**Crystals that contain arsenic: volume per atom, Young's modulus and elastic constant C12**

We look at 16 crystals that contain arsenic. Their volume per atom, Young's modulus and elastic constant C12 were calculated with SevenNet-l3i5. The code was SevenNet.

```
crystal            volume per atom (Å³)  Young's modulus (GPa)  C12 (GPa)
BiAsS4 (I4_1/a)                   23.31                     26         43
MgHfAs2 (I-42d)                   28.05                     29         51
Ca3TiAs2C (P-6m2)                 22.82                     39         68
In2SbAs (P3m1)                    33.01                     42         33
Cu8Sb3As (P4mm)                   15.98                     46         73
GaInSbAs (P3m1)                   29.67                     51         28
Ga2SbAs (P3m1)                    26.67                     57         29
Al2SbAs (P3m1)                    26.95                     61         37
Ga4Sb2AsP (R3m)                   25.51                     64         35
CoCuSi2As2 (R3m)                  15.20                     67        126
AlGaInAs3 (P3m1)                  25.70                     70         38
Sc6AsN5 (P31m)                    16.01                     79        107
Al2InAsP2 (P3m1)                  23.37                     83         40
AlB2As3 (P3m1)                    16.40                    100         24
Zr3As4 (I-43d)                    19.47                    112        107
AlNi5As (P4/mmm)                  12.31                    152        146
```

The elastic constant C12 ranges from 24 GPa for AlB2As3 to 146 GPa for AlNi5As. Compare elastic constant C12 and volume per atom. In most cases, the crystal with the higher elastic constant C12 has the smaller volume per atom. The tendency does not hold for MgHfAs2 and AlB2As3. The elastic constant C12 is 51 GPa for MgHfAs2 and 24 GPa for AlB2As3. The volume per atom is 28.05 Å³ for MgHfAs2 and 16.40 Å³ for AlB2As3, so larger for MgHfAs2. Consider the 4 crystals that contain gallium. On average their elastic constant C12 is 32 GPa. The remaining crystals average 71 GPa. In the series Al2SbAs 37 GPa, Ga2SbAs 29 GPa, In2SbAs 33 GPa, one element moves down its group. The elastic constant C12 neither rises nor falls throughout.